Distance to the site's neighbours and change in volume per atom across point defects in crystals that contain nickel

Here is a table of 20 point defects in crystals that contain nickel with their distance to the site's neighbours and change in volume per atom, all calculated with SevenNet-0 in SevenNet 0.13.0.

```
crystal     crystal structure                                             defect  mean distance to neighbours (Å)  change in volume (%)
ScNi2             cubic Laves                         Ta-doped, cell of 24 atoms                           2.8447                  −0.8
Al3InNi4                Im-3m                         Ga-doped, cell of 32 atoms                           2.4596                  −1.9
Al4Co3Ni                Im-3m                          B-doped, cell of 32 atoms                           2.4387                  −1.3
NiCuPdSn                 Pmmm                                             25% Ag                           2.7838                   1.4
Co3NiSiGe                  Pm                                           8.33% Pd                           2.6456                   2.5
LaMg2Ni                  Cmcm                                             25% Pd                           2.9241                   1.6
Al2NiO4                spinel                         Sn-doped, cell of 56 atoms                           2.0778                   1.8
In2Ni3Sb2                  Cm                                           6.67% Co                           2.6190                  −0.1
Ni3S4                   Fd-3m                         Cu-doped, cell of 28 atoms                           2.2525                   1.1
Co3Ni3Pt2               P-4m2  16.7% Cu, +0.8% biaxial strain in the (001) plane                           2.5937                   0.7
Ni2SiO4                spinel                          F-doped, cell of 28 atoms                           1.7003                   1.7
Al5Ni2                 I4/mmm                                             10% Zn                           2.5642                  −0.4
NiRuSi2                Pmn2_1                                           6.25% Al                           2.5370                   0.4
YNi4B                  P6/mmm                                             25% Sc                           2.8490                  −1.5
Al2NiRu               Heusler                         Pt-doped, cell of 32 atoms                           2.6081                   1.2
Fe4CoNi2Pt             P4/mmm                         Zn-doped, cell of 32 atoms                           2.6506                   0.3
Ni6SiGe                P4/mmm                                           16.7% Al                           2.5028                   4.9
FeCoNiPt                 Pmmm                                             25% Cu                           2.6050                   1.9
Ni                        fcc                          C-doped, cell of 27 atoms                           2.5473                   0.6
NiPt4Si5                 P3m1                                           6.67% Al                           2.7263                   0.4
```

I could not see any consistent connection between the distances to the site's neighbours and the changes in volume per atom in this set. NiRuSi2 with 6.25% Al and Ni6SiGe with 16.7% Al have nearly the same distance to the site's neighbours (2.5370 Å and 2.5028 Å), but their changes in volume per atom differ clearly, at 0.4 % and 4.9 %.